### Values of mean nearest-neighbour distance and net spin moment per atom for sheets that contain chlorine

With WC in SIESTA 5.4.2, the mean nearest-neighbour distance and net spin moment per atom were calculated for 8 sheets that contain chlorine, and the table collects the results.

```
crystal    mean nearest-neighbour distance (Å)  net moment per atom (μB)
CrClO                                    2.081                      1.00
V2Br3ClF2                                2.221                      0.50
V2Br3Cl2F                                2.267                      0.50
FeClO                                    2.071                      1.44
V2Br3Cl3                                 2.425                      0.50
MnCl2                                    2.520                      1.67
NiICl                                    2.519                      0.66
CrPCl                                    2.346                      0.67
```

The net spin moment per atom does not follow the mean nearest-neighbour distance in any clear way here. Nearly equal in mean nearest-neighbour distance (2.520 Å and 2.519 Å), MnCl2 and NiICl differ clearly in net spin moment per atom (1.67 μB and 0.66 μB). For the 3 crystals that contain vanadium, the net spin moment per atom averages 0.50 μB. The remaining crystals average 1.09 μB.